# Results for films with (010) faces: mean nearest-neighbour distance, band gap and surface energy

The following table holds calculated mean nearest-neighbour distance, band gap and surface energy for 6 films with (010) faces. The calculations used vdW-DF-C09 and were run in SIESTA 5.4.2.

\begin{tabular}{lrrrrr}
\hline
crystal & crystal structure & film & mean nearest-neighbour distance (Å) & band gap (eV) & surface energy (J/m²) \\
\hline
Ag3O4(010) & P2\_1/c & 9.2 Å & 2.043 & 0.000 & 1.2 \\
TiWO4(010) & Cmmm & 13.9 Å & 1.946 & 0.000 & 1.2 \\
TiNbO4(010) & Cmmm & 3.4 Å & 1.944 & 0.000 & 1.4 \\
YIn2N3(010) & Immm & 9.7 Å & 2.331 & 0.370 & 1.2 \\
LaYO3(010) & P2\_1/m & 7.5 Å & 2.228 & 3.224 & 1.5 \\
CaF2(010) & Pnma & 7.3 Å & 2.239 & 6.963 & 0.9 \\
\hline
\end{tabular}

Crystals with a larger band gap tend to have a larger mean nearest-neighbour distance as well, though not without exception. The tendency does not hold for LaYO3(010) and YIn2N3(010). Although LaYO3(010) has a larger band gap (3.224 eV, compared with 0.370 eV), its mean nearest-neighbour distance is smaller: 2.228 Å against 2.331 Å.